**Table of minimum optical phonon frequency, elastic constant C44 and elastic constant C11 for crystals of space group I4/mmm**

This table gives calculated values of the minimum optical phonon frequency, elastic constant C44 and elastic constant C11 for 12 crystals of space group I4/mmm, obtained with MACE-MPA-0 in MACE. The mean atomic mass is not a calculated result. It follows directly from the chemical formula.

| crystal | mean atomic mass (u) | min. optical phonon at Γ (cm⁻¹) | C44 (GPa) | C11 (GPa) |
|---|---|---|---|---|
| InAuSn | 143.50 | 21 | 1 | 63.1 |
| Sc2FeGe2Sn4 | 85.10 | 23 | 0 | 79.6 |
| NiAuSn | 124.79 | 56 | 13 | 122.8 |
| BaO2 | 56.44 | 161 | 32 | 136.1 |
| Sr2Mg3As2O2 | 47.78 | 87 | 44 | 147.3 |
| Al3Fe4 | 43.48 | 124 | 105 | 164.1 |
| Nb8Sn | 95.77 | 81 | 28 | 215.8 |
| NbNi2Si2 | 53.29 | 104 | 84 | 242.1 |
| MnCo5Pd2 | 70.31 | -30 | 114 | 289.6 |
| Al3Ru4Mo | 72.65 | 139 | 128 | 438.8 |
| Hf2MoN3 | 82.49 | 41 | 72 | 468.7 |
| ZrHf2CN2 | 81.37 | 106 | 150 | 484.4 |

Sorted by elastic constant C44, the crystals fall roughly into the same order by elastic constant C11. A higher elastic constant C44 usually comes with a higher elastic constant C11. Sr2Mg3As2O2 and Nb8Sn run against this tendency. Although the elastic constant C44 of Sr2Mg3As2O2 is higher, 44 GPa as against 28 GPa, its elastic constant C11 (147.3 GPa) is lower than that of Nb8Sn (215.8 GPa). Of the crystals listed, ZrHf2CN2 has the highest elastic constant C11, 484.4 GPa, and InAuSn has the lowest, 63.1 GPa. A negative value in the phonon table is an imaginary frequency. It follows that the structure is not stable in the form considered.